Table of density, mean nearest-neighbour distance and minimum direct gap for crystals of space group Imm2 that contain sulfur

This table collects calculated density, mean nearest-neighbour distance and minimum direct gap for 13 crystals of space group Imm2 that contain sulfur, obtained with PBEsol in VASP 6.6.1.

| crystal | density (g/cm³) | mean nearest-neighbour distance (Å) | minimum direct gap (eV) |
|---|---|---|---|
| Cd2HgSeS2 | 6.02 | 2.5501 | 0.21 |
| Al2Se2S | 3.43 | 2.2865 | 2.09 |
| CsTlP2S6 | 3.66 | 2.2923 | 1.62 |
| Mg3Zn4Se4S3 | 3.94 | 2.4182 | 1.81 |
| Mg5SeS4 | 2.35 | 2.4567 | 2.81 |
| Cd5TeSe2S2 | 5.44 | 2.5874 | 0.26 |
| Zn3Pb2SeS4 | 5.48 | 2.4865 | 1.15 |
| Na3LiZn2S4 | 2.86 | 2.4649 | 1.59 |
| Mg3SeS2 | 2.53 | 2.4649 | 2.83 |
| GaInTeS2 | 4.46 | 2.4065 | 1.72 |
| Mg7Se6S | 3.13 | 2.5354 | 2.53 |
| In2Se2S | 5.04 | 2.4912 | 0.69 |
| Ga2Se2S | 4.66 | 2.3035 | 1.31 |

The values of minimum direct gap span from 2.83 eV for Mg3SeS2 down to 0.21 eV for Cd2HgSeS2. Crystals with a higher density tend to have a smaller minimum direct gap. Compared with Na3LiZn2S4, Mg3Zn4Se4S3 goes against the tendency. Its density is higher (3.94 g/cm³ against 2.86 g/cm³), but its minimum direct gap is larger (1.81 eV against 1.59 eV).